**Calculated density of states near the Fermi level and substitution energy for phosphorus-doped crystals**

What follows is a table of density of states near the Fermi level and substitution energy for 18 phosphorus-doped crystals, computed with PBE in GPAW.

```
crystal     crystal structure                            defect  DOS within 0.4 eV of the Fermi level (states/eV per atom)  substitution energy (eV)
NiAsSe                  P2_13         P-doped, cell of 24 atoms                                                        0.5                     0.131
GePb              zinc blende         P-doped, cell of 32 atoms                                                        0.2                     0.101
Ta2Si3C5                  R3m         P-doped, cell of 30 atoms                                                        0.2                    -0.593
Y2C2IBr                     –  P-doped, sheet, cell of 24 atoms                                                        0.3                     3.140
Cu8SbAs3                 Amm2         P-doped, cell of 24 atoms                                                        0.3                     0.035
IrTeSe                     R3         P-doped, cell of 24 atoms                                                        0.6                    -0.622
Si4Ge2SnC3                R3m         P-doped, cell of 30 atoms                                                        0.2                    -0.830
BaRu2As2               I4/mmm         P-doped, cell of 25 atoms                                                        0.4                    -0.676
PdTeSe                   P3m1         P-doped, cell of 27 atoms                                                        0.4                     0.590
NbSi3C4                  P3m1         P-doped, cell of 32 atoms                                                        0.2                     0.015
Si2GeC                   Pmm2         P-doped, cell of 32 atoms                                                        0.1                     0.747
Ca2Si3C                   R32         P-doped, cell of 24 atoms                                                        0.3                    -1.933
AlB4Sb5                   R3m         P-doped, cell of 30 atoms                                                        0.1                    -0.610
Mg2CuAgAs2              P-4m2         P-doped, cell of 24 atoms                                                        0.1                    -0.049
ZrAs2                    Pnma         P-doped, cell of 24 atoms                                                        0.2                    -0.093
PdSe2                    Pa-3         P-doped, cell of 24 atoms                                                        0.6                    -0.165
TaSiC2                   P3m1         P-doped, cell of 36 atoms                                                        0.4                    -0.616
Hf3CN2                  P-3m1         P-doped, cell of 24 atoms                                                        0.3                     1.740
```

For P-doped Ca2Si3C the substitution energy is -1.933 eV, the lowest in the set, whereas P-doped Y2C2IBr reaches 3.140 eV, the highest. Density of states near the Fermi level and substitution energy show no clear relation here.

Defect energies are for the neutral state, taking the pure elements as the source and sink of atoms.